Table of density and volume per atom, calculated with mBEEF in VASP, covering 13 crystals of two elements. The mean atomic mass needs no calculation beyond the formula.

```
crystal	structure	density (g/cm³)	mean atomic mass (u)	volume per atom (Å³)
Ta3W2	I4/mmm	18.42	182	16.413
Ta3Mo2	I4/mmm	14.90	147	16.377
Hf2C	CdI2 type	12.72	123	16.061
WN	WC type	16.43	99	10.001
GeSn	Pmma	5.48	96	29.000
Ge3Sn	P-4m2	5.36	84	26.091
Nb5Si3	P6_3/mcm	7.16	69	15.918
TaAl3	I4/mmm	7.07	65	15.387
VNi2	Immm	8.44	56	11.036
MoB	I4_1/amd	8.74	53	10.146
SrO	NiAs type	4.98	52	17.274
Mn2C	I4/mcm	7.57	41	8.913
Al2Ni	P2_1/m	4.71	38	13.240
```

Ta3W2 has the highest density, at 18.42 g/cm³. Al2Ni has the lowest, at 4.71 g/cm³. There is a general tendency here for a higher density to go with a higher mean atomic mass. MoB goes against this: its density is higher than that of GeSn (8.74 g/cm³ against 5.48 g/cm³), yet its mean atomic mass of 53 u is lower than the 96 u of GeSn. The heavier atoms of GeSn would raise its density, but a volume per atom of 29.000 Å³, against 10.146 Å³ for MoB, more than offsets them. Hence GeSn is the less dense. Averaged over the 3 crystals that contain tantalum, the density is 13.46 g/cm³. The remaining crystals average 8.16 g/cm³.